Calculated shear modulus and volume per atom of crystals of four elements

The table below gives the shear modulus and volume per atom of 12 crystals of four elements, as calculated with MACE-MPA-0 in MACE 0.3.16.

| crystal | structure | shear modulus (GPa) | volume per atom (Å³) |
|---|---|---|---|
| NiCuAgSn | Pmn2_1 | 24.50 | 15.393 |
| In3Ag2Au3Pd4 | Imm2 | 29.37 | 17.703 |
| Al2CoNiRu | I4mm | 43.23 | 12.804 |
| TiAlCoAg | P4mm | 53.30 | 14.621 |
| Hf4Hg3SnO12 | Im-3 | 58.92 | 13.377 |
| Ca2SnPbO6 | P4/mmm | 66.05 | 14.390 |
| Ba2NbFeO6 | Fm-3m | 68.00 | 13.893 |
| ZnFeCo2Ni4 | Pmm2 | 82.58 | 11.365 |
| CoNiPdPt | Pmmm | 85.82 | 13.443 |
| Y2Sc2AlN5 | R3m | 118.46 | 12.193 |
| TaNb4CN4 | P3m1 | 139.04 | 11.055 |
| Ti5Mo2C3N4 | Cm | 166.95 | 9.870 |

The largest volume per atom in the table is found for In3Ag2Au3Pd4 (17.703 Å³), and the smallest for Ti5Mo2C3N4 (9.870 Å³). A tendency can be seen for the shear modulus to be lower where the volume per atom is larger.

This does not hold for Ca2SnPbO6 and Al2CoNiRu. The volume per atom of Ca2SnPbO6 is larger (14.390 Å³ against 12.804 Å³), but its shear modulus is higher, at 66.05 GPa against 43.23 GPa. A mean volume per atom of 15.906 Å³ is found for the 3 crystals that contain silver, compared with 12.488 Å³ for the rest.